# Crystals that contain zirconium: mean nearest-neighbour distance and density

Calculations with PET-OMAD-S in UPET gave the mean nearest-neighbour distance and density shown here. The table contains 10 crystals that contain zirconium. The mean atomic mass was taken from the formula, not from the calculations.

\begin{tabular}{lrrrr}
\hline
crystal & structure & mean atomic mass (u) & mean nearest-neighbour distance (Å) & density (g/cm³) \\
\hline
ZrTa6C7 & R-3m & 90 & 2.2246 & 13.41 \\
ZrPtSi & P4\_222 & 105 & 2.6067 & 9.19 \\
ZrNbCN & R3m & 53 & 2.2314 & 7.61 \\
ZrZn & CsCl type & 78 & 2.8504 & 7.29 \\
Zr3HfO8 & P1 & 48 & 2.0619 & 7.21 \\
Zr4C3N & R-3m & 52 & 2.3019 & 6.90 \\
Zr3PC & R3c & 63 & 2.3446 & 6.03 \\
Zr2N2O & Cc & 45 & 2.0608 & 5.97 \\
Zr2AlC & P6\_3/mmc & 55 & 2.4636 & 5.44 \\
BaCaZr2O6 & P4/mmm & 46 & 2.2254 & 5.34 \\
\hline
\end{tabular}

In most cases, the crystal with the higher mean atomic mass also has the higher density. Some pairs break this pattern. Zr2AlC and Zr3HfO8 go against this tendency. Zr2AlC has the higher mean atomic mass of the two (55 u against 48 u). Yet its density is lower (5.44 g/cm³ against 7.21 g/cm³). The lower density of Zr2AlC comes from the room its atoms take up. Its volume per atom is 16.897 Å³, against 11.138 Å³ for Zr3HfO8. The heavier atoms of Zr2AlC do not offset this. Density is mass over volume, so this is the entire reason. The density ranges from 5.34 g/cm³ for BaCaZr2O6 to 13.41 g/cm³ for ZrTa6C7.